Calculated mean nearest-neighbour distance and density, crystals of space group P3m1

This table holds mean nearest-neighbour distance and density of 17 crystals of space group P3m1. None of it is measured. I calculated everything with r2SCAN in the unnamed plane-wave code.

| crystal | mean nearest-neighbour distance (Å) | density (g/cm³) |
|---|---|---|
| Mg8Se3S5 | 2.4756 | 2.6 |
| Si3SnC2 | 1.9895 | 4.0 |
| Al5InN6 | 1.9034 | 4.1 |
| B4PN3 | 1.6099 | 3.3 |
| Sr3SiS | 3.0444 | 3.1 |
| NiCuSe2 | 2.3375 | 6.3 |
| AlGa3In2N6 | 1.9575 | 6.1 |
| Nb4P3C | 2.4407 | 6.6 |
| B3Sb2P | 2.1075 | 5.3 |
| Zn8SO7 | 1.9925 | 5.5 |
| Ga3AlN4 | 1.9230 | 5.4 |
| Cd2Sn2TeS3 | 2.6683 | 4.8 |
| Ga2CO | 1.9658 | 5.6 |
| ZnCdHgSe3 | 2.5576 | 6.3 |
| CuAgBr2 | 2.4966 | 5.3 |
| KErZnH6 | 1.9088 | 5.0 |
| Nb2CoNi2Si4 | 2.3507 | 6.0 |

Of all entries, Nb4P3C has the highest density (6.6 g/cm³) and Mg8Se3S5 the lowest (2.6 g/cm³). There is no obvious link between the mean nearest-neighbour distance and the density in these data.